Calculated density of states near the Fermi level and degree of spin polarisation near the Fermi level of 8 crystals that contain chromium (RPBE, VASP 6.6.1). The structures used here were relaxed with PBEsol in advance. The mean atomic mass column comes from the formula alone.

```
crystal,structure,mean atomic mass (u),DOS within 0.2 eV of the Fermi level (states/eV per atom),degree of spin polarisation (%)
CrAl8Mo,C2/m,36.4,0.38,2.7
HfTiCrN3,I4mm,53.4,0.37,5.6
Ta2CrC3,Immm,75.0,0.30,7.9
CrFe2,P-3m1,54.6,0.98,17.7
NbCrSe2,P-6m2,75.7,0.38,36.8
CrGaF5,Immm,31.0,0.15,100.0
CrAlF5,Immm,24.9,0.13,100.0
CrInF5,Immm,37.4,0.11,100.0
```

Averaged over the 3 crystals that contain fluorine, the degree of spin polarisation near the Fermi level is 100.0 %. Over the others it is 14.1 %. Where the density of states near the Fermi level is higher, the degree of spin polarisation near the Fermi level is mostly lower. Compared with HfTiCrN3, CrFe2 has the higher density of states near the Fermi level (0.98 states/eV per atom against 0.37 states/eV per atom), yet its degree of spin polarisation near the Fermi level of 17.7 % is higher than the 5.6 % of HfTiCrN3.